## Germanium-doped crystals that contain tin: calculated distance to the site's neighbours and change in volume per atom

Using tblite with GFN1-xTB, we computed the distance to the site's neighbours and change in volume per atom of 8 germanium-doped crystals that contain tin, and the table reports the results.

```
crystal  crystal structure                      defect  mean distance to neighbours (Å)  change in volume (%)
Sn                 diamond  Ge-doped, cell of 32 atoms                           2.6556                 -1.36
SiSn                   R3m  Ge-doped, cell of 30 atoms                           2.6490                  0.53
Si3Sn                P-3m1  Ge-doped, cell of 32 atoms                           2.5044                  0.38
Si5Sn                 Fmm2  Ge-doped, cell of 36 atoms                           2.5029                  0.23
Si5SnC6               P31m  Ge-doped, cell of 36 atoms                           2.0150                  0.40
Si3SnC4               P3m1  Ge-doped, cell of 32 atoms                           1.9955                  0.56
Si4SnC5                 Cm  Ge-doped, cell of 30 atoms                           1.9952                  0.57
Si5SnN8                 Pm  Ge-doped, cell of 28 atoms                           1.9320                  1.37
```

Among these crystals, Ge-doped Si5SnN8 has the largest change in volume per atom, 1.37 %, and Ge-doped Sn the smallest, -1.36 %. In general, the change in volume per atom is smaller where the distance to the site's neighbours is larger, with some exceptions. Ge-doped SiSn runs against this trend. Its distance to the site's neighbours is larger than that of Ge-doped Si5Sn (2.6490 Å against 2.5029 Å), yet its change in volume per atom is larger (0.53 % against 0.23 %). Ge-doped Sn and Ge-doped SiSn have nearly the same distance to the site's neighbours, 2.6556 Å and 2.6490 Å, but clearly different changes in volume per atom, -1.36 % and 0.53 %.